# Calculated density and mean nearest-neighbour distance of crystals of space group C2

The density and mean nearest-neighbour distance shown here for 7 crystals of space group C2 come from TPSS calculations run in VASP 6.6.1. The mean atomic mass isn't a calculated result. It follows directly from the formula.

```
crystal	density (g/cm³)	mean atomic mass (u)	mean nearest-neighbour distance (Å)
LuYSi2O7	5.114	39	1.7409
Al3GaFe2	5.743	44	2.4889
Al3GaRu2	7.035	59	2.5726
VGaCu4Se8	5.397	72	2.3500
CoCu2SnSe4	5.591	78	2.4332
Al3GaOs2	10.514	89	2.5847
CoCu2SnTe4	6.011	102	2.5980
```

There is a general tendency here: the mean nearest-neighbour distance is mostly larger where the density is higher. Al3GaRu2 and CoCu2SnTe4 go against the trend. With 7.035 g/cm³ against 6.011 g/cm³, Al3GaRu2 has the higher density, yet its mean nearest-neighbour distance of 2.5726 Å is smaller than the 2.5980 Å of CoCu2SnTe4. At 2.5980 Å, the mean nearest-neighbour distance of CoCu2SnTe4 is the largest mean nearest-neighbour distance here. The smallest mean nearest-neighbour distance is that of LuYSi2O7, at 1.7409 Å.